## Calculated minimum direct gaps of crystals that contain germanium

The minimum direct gaps of 11 crystals that contain germanium were calculated with G0W0@PBEsol. The program was VASP 6.6.1. The results are in the table. Before these calculations, the structures had been relaxed with rVV10. The mean atomic mass does not come from the calculations. It is found from the formula alone.

```
crystal,structure,minimum direct gap (eV),mean atomic mass (u)
Ge2Sb2Te5,P-3m1,0.5,114
Ge4TeSeS2,Pm,1.1,70
GeSnSe2,Pmn2_1,1.2,87
GeSnSe2,Pmc2_1,1.2,87
GeSe,Pnma,1.2,76
GeS,Cmcm,1.3,52
Ge4Se3S,Pm,1.5,70
GeSe,wurtzite,1.6,76
GeS,Pnma,1.7,52
GeSnC2,P-6m2,1.9,54
GeSiC2,P-6m2,2.2,31
```

Crystals with a larger minimum direct gap mostly have a lower mean atomic mass. The trend fails for GeSnSe2 (Pmn2_1) and Ge4TeSeS2. Their minimum direct gap values are 1.2 eV and 1.1 eV. Their mean atomic mass values are 87 u and 70 u. The mean atomic mass of GeSnSe2 (Pmn2_1) is higher, although its minimum direct gap is larger. Of all the crystals, GeSiC2 has the largest minimum direct gap. It is 2.2 eV. At the other end stands Ge2Sb2Te5, with 0.5 eV.